### Crystals of space group I-4m2, with calculated effective hole mass and volume per atom

Calculations with r2SCAN in VASP gave the effective hole mass and volume per atom of the 9 crystals of space group I-4m2 listed here.

| crystal | hole mass (mₑ) | volume per atom (Å³) |
|---|---|---|
| Ga2InAs2P | 0.129 | 23.7 |
| KGaF4 | 3.794 | 15.6 |
| Al2InAsP2 | 0.283 | 22.9 |
| ScAl2In2N5 | 0.892 | 13.2 |
| AlGa2SbAs2 | 0.131 | 24.8 |
| Lu2VAsS8 | 1.211 | 23.6 |
| Al4GaAs3P2 | 0.279 | 21.8 |
| Sc3Ge2N3O4 | 1.133 | 10.6 |
| Al4GaSb2As3 | 0.226 | 25.3 |

A larger effective hole mass mostly went together with a smaller volume per atom. An exception was KGaF4: its effective hole mass of 3.794 mₑ was larger than the 1.133 mₑ of Sc3Ge2N3O4, yet its volume per atom, 15.6 Å³, was larger than that of Sc3Ge2N3O4, 10.6 Å³.

These calculations gave no evidence on whether all the crystals can be made, and some are known only on paper.